## Calculated Debye temperature, longitudinal speed of sound and elastic constant C33 of crystals of two elements

Calculations with PET-OMat-S, carried out in UPET, provided the Debye temperature, longitudinal speed of sound and elastic constant C33 of the 12 crystals of two elements given in the table.

| crystal | structure | elastic Debye temperature (K) | longitudinal speed of sound (km/s) | C33 (GPa) |
|---|---|---|---|---|
| Zr5Sn3 | P6_3/mcm | 299.1 | 4.719 | 187.9 |
| Cu6Au | R-3m | 276.9 | 4.267 | 215.2 |
| Mg3As2 | P-3m1 | 301.9 | 4.892 | 78.2 |
| Co6Ir | P-3m1 | 442.8 | 5.340 | 338.4 |
| NiPt | P4/mmm | 325.9 | 4.531 | 257.1 |
| Fe5Ni | P-6m2 | 539.6 | 5.652 | 337.2 |
| Ta2Nb | P-3m1 | 190.2 | 3.995 | 218.9 |
| Al3Co | P6_3/mmc | 500.7 | 6.919 | 242.1 |
| Pd3Ir | P-3m1 | 282.7 | 4.426 | 296.7 |
| Co3B | P-3m1 | 438.2 | 5.866 | 339.4 |
| Mn2Ir7 | P-31m | 405.6 | 4.894 | 502.0 |
| CrSi2 | P6_422 | 753.8 | 8.695 | 353.3 |

With 8.695 km/s, CrSi2 has the highest longitudinal speed of sound of all crystals in the table, whereas the longitudinal speed of sound of Ta2Nb is lowest, at 3.995 km/s. In general, a higher Debye temperature is accompanied by a higher longitudinal speed of sound. This trend is not followed by Co6Ir and Co3B. For Co6Ir, the Debye temperature is 442.8 K and the longitudinal speed of sound is 5.340 km/s, while for Co3B they are 438.2 K and 5.866 km/s. Thus the Debye temperature of Co6Ir is higher, but its longitudinal speed of sound is lower.